## Results for crystals of 5 elements: band gap, mean nearest-neighbour distance, effective hole mass and effective electron mass

The table below lists the band gap, mean nearest-neighbour distance, effective hole mass and effective electron mass of 16 crystals of 5 elements, as calculated with PBEsol in VASP.

\begin{tabular}{lrrrr}
\hline
crystal & band gap (eV) & mean nearest-neighbour distance (Å) & hole mass (mₑ) & electron mass (mₑ) \\
\hline
AlGa3Ag4Te4Se4 (C2) & 0.4 & 2.530 & 0.133 & 0.053 \\
Ca2Pb2BiSbS (I4mm) & 0.6 & 2.834 & 0.381 & 0.221 \\
Sc4Al2GaInN8 (Cmmm) & 0.8 & 2.107 & 0.282 & 0.262 \\
Cs2CdPbBr3Cl3 (Pmmm) & 0.9 & 2.926 & 0.224 & 0.326 \\
ZrSiGeSnO8 (Pmmm) & 1.2 & 1.913 & 2.089 & 0.335 \\
ZnCdGeSnO6 (R3) & 1.5 & 1.976 & 2.433 & 0.187 \\
Mg3ZnCd2Se3S3 (P31m) & 1.6 & 2.444 & 0.345 & 0.147 \\
Cs2Y2Hg2Se3S3 (Cm) & 1.6 & 2.753 & 0.464 & 0.247 \\
MgCdWGeO6 (R3) & 1.6 & 1.954 & 1.587 & 1.112 \\
HfTiSnPbO6 (F-43m) & 2.0 & 2.136 & 0.398 & 0.251 \\
Cs2InAgCl2F4 (I4/mmm) & 2.0 & 2.431 & 1.263 & 0.452 \\
CaHfSnPbO6 (Pmm2) & 3.3 & 2.119 & 0.713 & 0.613 \\
KLaSiCO6 (Pmn2\_1) & 3.7 & 1.663 & 1.843 & 0.603 \\
Li2SeC2SN2 (Pm) & 4.0 & 1.499 & 1.272 & 1.436 \\
BaSr2Si6N2O12 (P-3) & 4.7 & 1.767 & 2.092 & 0.460 \\
Cs2LiIrC6N6 (Fm-3m) & 5.4 & 1.616 & 2.155 & 0.552 \\
\hline
\end{tabular}

The effective hole mass tends to decrease as the mean nearest-neighbour distance increases. Crystals whose mean nearest-neighbour distance is larger mostly show a smaller effective hole mass. One exception is ZnCdGeSnO6, compared with Li2SeC2SN2. Although the mean nearest-neighbour distance of ZnCdGeSnO6 is larger (1.976 Å against 1.499 Å), its effective hole mass (2.433 mₑ) is larger than that of Li2SeC2SN2 (1.272 mₑ).